### Results for crystals of space group P-4m2 that contain platinum: shear modulus, bulk modulus and lattice parameter a

Listed below are 8 crystals of space group P-4m2 that contain platinum together with their shear modulus, bulk modulus and lattice parameter a. Each value is the result of a SevenNet-0 calculation performed in SevenNet.

| crystal | shear modulus (GPa) | bulk modulus (GPa) | a (Å) |
|---|---|---|---|
| Nb5VPt2 | 39.1 | 198.24 | 5.192 |
| NbPt2Mo5 | 51.6 | 244.23 | 5.036 |
| Nb5Pt2Mo | 45.0 | 209.48 | 5.186 |
| Fe2Co3Pt3 | 43.2 | 188.11 | 3.739 |
| CrPt2W5 | 58.7 | 309.43 | 5.016 |
| AlPtMo6 | 79.1 | 251.12 | 4.993 |
| FeNi3Pd3Pt | 30.4 | 189.19 | 3.727 |
| NbV5Pt2 | 53.2 | 249.74 | 4.848 |

The largest lattice parameter a in the table belongs to Nb5VPt2 (5.192 Å), the smallest to FeNi3Pd3Pt (3.727 Å). Sorting the crystals by bulk modulus does not bring out any consistent trend in the lattice parameter a. For the 4 crystals that contain niobium, the lattice parameter a averages 5.066 Å. The corresponding figure for the other crystals is 4.369 Å.